## Point defects in crystals that contain nickel: density of states near the Fermi level, distance to the site's neighbours and maximum atomic spin moment

Table of density of states near the Fermi level, distance to the site's neighbours and maximum atomic spin moment for 12 point defects in crystals that contain nickel. The calculations were done in the unnamed code with PBEsol.

\begin{tabular}{lrrrrr}
\hline
crystal & crystal structure & defect & DOS within 0.4 eV of the Fermi level (states/eV per atom) & mean distance to neighbours (Å) & max. spin moment of an atom (μB) \\
\hline
Mn2Fe3Ni7 & Fmmm & 14.3\% Ag & 0.964 & 2.591 & 3.0 \\
NiAg2O2 & R-3m & 25\% N & 0.339 & 1.891 & 0.3 \\
NiCuO4 & Imma & Co-doped, cell of 24 atoms & 0.589 & 1.840 & 0.1 \\
MnNi3 & Cu3Au type & Pt-doped, cell of 32 atoms & 1.134 & 2.538 & 3.1 \\
Fe2Co3Ni3 & P-4m2 & Au-doped, cell of 32 atoms & 0.863 & 2.552 & 2.7 \\
Ni3O8 & R-3 & N-doped, cell of 33 atoms & 0.453 & 1.369 & 1.0 \\
FeNi3 & Cu3Au type & Ir-doped, cell of 32 atoms & 0.912 & 2.513 & 2.9 \\
FeNi3B4 & Pm & Mo-doped, cell of 32 atoms & 0.408 & 2.202 & 0.7 \\
Fe4Ni7Pt5 & Cmm2 & 20\% Ir & 0.990 & 2.574 & 3.0 \\
FeNi & P4/mmm & Pd-doped, cell of 32 atoms & 0.819 & 2.539 & 2.6 \\
MnNiP & P-62m & 11.1\% Cu & 0.653 & 2.273 & 2.1 \\
FeNiCu & P3m1 & Mn-doped, cell of 27 atoms & 0.898 & 2.495 & 2.4 \\
\hline
\end{tabular}

Of all crystals in the table, Pt-doped MnNi3 has the largest maximum atomic spin moment (3.1 μB) and Co-doped NiCuO4 the smallest maximum atomic spin moment (0.1 μB). Maximum atomic spin moment and density of states near the Fermi level tend to go up together here: where the maximum atomic spin moment is larger, the density of states near the Fermi level is mostly higher as well. Mo-doped FeNi3B4 and Co-doped NiCuO4 don't fit this. The maximum atomic spin moment of Mo-doped FeNi3B4 is larger (0.7 μB vs. 0.1 μB), but its density of states near the Fermi level of 0.408 states/eV per atom is lower than the 0.589 states/eV per atom of Co-doped NiCuO4. If we group the 3 crystals that contain oxygen on their own, their maximum atomic spin moment averages 0.5 μB. The others average 2.5 μB.